Crystals that contain platinum: density, formation energy and mean nearest-neighbour distance

For 12 crystals that contain platinum, we calculated the density, formation energy and mean nearest-neighbour distance with PBE+D3(BJ), using VASP, and collect the results here. Mean atomic mass is set by the formula alone and is not a calculated quantity.

| crystal | density (g/cm³) | formation energy (eV/atom) | mean atomic mass (u) | mean nearest-neighbour distance (Å) |
|---|---|---|---|---|
| NbPt2Te5Se (P3m1) | 9.121 | -0.39 | 133.3 | 2.69 |
| Pt3Te2Se4 (C2/m) | 9.958 | -0.37 | 128.5 | 2.57 |
| Pt4TeSe7 (Cm) | 9.941 | -0.37 | 121.7 | 2.54 |
| PtIrTe2S2 (Cm) | 9.781 | -0.35 | 117.8 | 2.50 |
| Pt3Se5S (R3) | 9.621 | -0.39 | 112.5 | 2.48 |
| Hf2Pt3Se8S2 (P-3m1) | 8.415 | -0.82 | 109.2 | 2.54 |
| HfPtSe3S (Pm) | 8.323 | -0.84 | 107.1 | 2.50 |
| PtW3Se6S2 (P3m1) | 9.182 | -0.46 | 107.0 | 2.50 |
| TaPt2Se2S4 (P-3m1) | 8.274 | -0.61 | 95.3 | 2.45 |
| PtWS4 (P2/m) | 7.677 | -0.40 | 84.5 | 2.40 |
| TiPtSe2S2 (P-3m1) | 6.715 | -0.79 | 77.5 | 2.47 |
| NiPtO4 (C2/m) | 7.843 | -0.56 | 53.0 | 1.93 |

- Of all entries, PtIrTe2S2 has the highest formation energy, at -0.35 eV/atom, and HfPtSe3S the lowest, at -0.84 eV/atom.
- Crystals with a higher density tend to have a higher formation energy as well.
- Hf2Pt3Se8S2 runs against this trend: its density is higher than that of PtWS4 (8.415 g/cm³ against 7.677 g/cm³), yet its formation energy, at -0.82 eV/atom, is lower than the -0.40 eV/atom of PtWS4.